Point defects in crystals that contain phosphorus: calculated maximum gap near the Fermi level, distance to the site's neighbours and change in volume per atom

In this example we consider 9 point defects in crystals that contain phosphorus. For each of them the maximum gap near the Fermi level, distance to the site's neighbours and change in volume per atom were calculated at the PBE+D3(BJ) level using CP2K, and the results are collected in the following table.

| crystal | crystal structure | defect | max. gap near the Fermi level (eV) | mean distance to neighbours (Å) | change in volume (%) |
|---|---|---|---|---|---|
| AlP | zinc blende | Ga-doped, cell of 32 atoms | 1.67 | 2.371 | 0.03 |
| GaIn3AsP3 | Pmm2 | 16.7% Cd | 0.32 | 2.560 | -0.54 |
| GaIn2AsP2 | P3m1 | Cd-doped, cell of 24 atoms | 0.26 | 2.599 | 1.48 |
| In4AsP3 | Amm2 | S-doped, cell of 32 atoms | 0.23 | 2.635 | 0.33 |
| Al4AsP3 | R3m | Ge-doped, cell of 32 atoms | 0.65 | 2.444 | 0.24 |
| AlGaInP3 | P3m1 | Cd-doped, cell of 36 atoms | 1.06 | 2.555 | 0.94 |
| GaP | zinc blende | 25% Ge | 0.45 | 2.421 | 2.29 |
| Ga2In3As2P3 | Cm | Si-doped, cell of 30 atoms | 0.28 | 2.503 | 0.44 |
| Al3AsP2 | C222 | 25% Se | 1.25 | 2.529 | 1.45 |

The table suggests an inverse connection between distance to the site's neighbours and maximum gap near the Fermi level. Crystals with a larger distance to the site's neighbours usually show a smaller maximum gap near the Fermi level. The tendency does not hold for every pair. Compare Al3AsP2 with 25% Se and GaP with 25% Ge: Al3AsP2 with 25% Se has the larger distance to the site's neighbours (2.529 Å against 2.421 Å), while its maximum gap near the Fermi level is larger (1.25 eV against 0.45 eV). The same kind of deviation appears for Cd-doped AlGaInP3 and Si-doped Ga2In3As2P3. The distance to the site's neighbours is larger for Cd-doped AlGaInP3 (2.555 Å) than for Si-doped Ga2In3As2P3 (2.503 Å), and yet Cd-doped AlGaInP3 has the larger maximum gap near the Fermi level, 1.06 eV compared with 0.28 eV. The 5 crystals that contain indium have a mean distance to the site's neighbours of 2.570 Å, while the others have a mean of 2.441 Å. For GaIn3AsP3 with 16.7% Cd the distance to the site's neighbours is 2.560 Å and for Cd-doped AlGaInP3 it is 2.555 Å, almost the same value. The maximum gap near the Fermi level, on the other hand, is 0.32 eV for GaIn3AsP3 with 16.7% Cd and 1.06 eV for Cd-doped AlGaInP3. Among these crystals, the distance to the site's neighbours is largest for S-doped In4AsP3 and smallest for Ga-doped AlP, with values of 2.635 Å and 2.371 Å respectively.